We calculated distance to the site's neighbours and change in volume per atom for 8 point defects in crystals that contain germanium. The method was PET-OMAD-S, and the program was UPET.

```json
[
  {"crystal": "Pt4Si3Ge", "crystal structure": "Pm", "defect": "16.7% Bi, −3% biaxial strain in the (001) plane", "mean distance to neighbours (Å)": 2.9929, "change in volume (%)": 11.52},
  {"crystal": "HfGe2", "crystal structure": "Cmcm", "defect": "25% Bi", "mean distance to neighbours (Å)": 2.9635, "change in volume (%)": 13.65},
  {"crystal": "TiTaSiGe", "crystal structure": "Pmm2", "defect": "25% Al", "mean distance to neighbours (Å)": 2.8019, "change in volume (%)": 0.21},
  {"crystal": "Ni3Ge", "crystal structure": "Cu3Au type", "defect": "25% Ga", "mean distance to neighbours (Å)": 2.4957, "change in volume (%)": 0.04},
  {"crystal": "Si2Ge3C", "crystal structure": "P3m1", "defect": "16.7% Al", "mean distance to neighbours (Å)": 2.4411, "change in volume (%)": -0.21},
  {"crystal": "Ge", "crystal structure": "P4_32_12", "defect": "Si-doped, cell of 24 atoms", "mean distance to neighbours (Å)": 2.4326, "change in volume (%)": -0.51},
  {"crystal": "SiGe", "crystal structure": "R3m", "defect": "B-doped, cell of 30 atoms", "mean distance to neighbours (Å)": 2.0835, "change in volume (%)": -3.09},
  {"crystal": "Si13Ge", "crystal structure": "Cm", "defect": "B-doped, cell of 28 atoms", "mean distance to neighbours (Å)": 2.0569, "change in volume (%)": -3.27}
]
```

Of all entries, HfGe2 with 25% Bi has the largest change in volume per atom (13.65 %). B-doped Si13Ge has the smallest (-3.27 %). Sorting by the change in volume per atom roughly sorts the crystals by the distance to the site's neighbours as well, in the same direction. HfGe2 with 25% Bi and Pt4Si3Ge with 16.7% Bi go against the tendency. The change in volume per atom is larger for HfGe2 with 25% Bi, at 13.65 % against 11.52 %. Its distance to the site's neighbours is still smaller, at 2.9635 Å against 2.9929 Å.